Table: change in volume per atom, maximum gap near the Fermi level and distance to the site's neighbours for point defects in crystals that contain gallium

What follows are 15 point defects in crystals that contain gallium with their change in volume per atom, maximum gap near the Fermi level and distance to the site's neighbours. Every value comes from our own r2SCAN calculations in the unnamed code.

```
crystal     crystal structure                                                               defect  change in volume (%)  max. gap near the Fermi level (eV)  mean distance to neighbours (Å)
GaN                  wurtzite                                                             12.5% Si                 -0.32                                 2.4                           1.7887
AlGa2InO6                  R3                                           Si-doped, cell of 40 atoms                  0.16                                 3.3                           1.8523
AlGa2AsP2                P3m1                                            C-doped, cell of 24 atoms                 -5.04                                 1.5                           2.0219
AlGa3O6                    R3                                                             8.33% Ge                  1.30                                 3.6                           2.0555
Ga4GeO8                  C2/m                                           Cd-doped, cell of 26 atoms                  4.51                                 2.2                           2.1837
Ga3InO6                    Cm                                            P-doped, cell of 30 atoms                  5.50                                 1.4                           2.2846
Sc3GaO6                   R-3                                           Pb-doped, cell of 40 atoms                  3.86                                 2.2                           2.2909
Ga2TeSe2               I4_1md                                            P-doped, cell of 30 atoms                 -0.65                                 1.8                           2.3394
Ga3CuP2Se2              P-4m2                                                               25% Si                  1.30                                 1.0                           2.3640
GaInAsP                  C222  Ge-doped, −2.4% biaxial strain in the (110) plane, cell of 32 atoms                  0.66                                 0.5                           2.4602
GaAgTe2                 I-42d                                                               25% As                 -6.38                                 0.6                           2.4803
Al2GaAs2P                  Cm                                           Se-doped, cell of 36 atoms                  0.50                                 1.8                           2.5392
GaCuTeSe           I2_12_12_1                                           Sb-doped, cell of 32 atoms                  1.27                                 0.4                           2.5547
GaCuSe2                 I-42d                                           Au-doped, cell of 40 atoms                  1.21                                 0.5                           2.5755
Ga2Te5                   I4/m                                                               25% Zn                 -3.08                                 1.2                           2.6684
```

Knowing the maximum gap near the Fermi level of a crystal here does not tell you much about its change in volume per atom.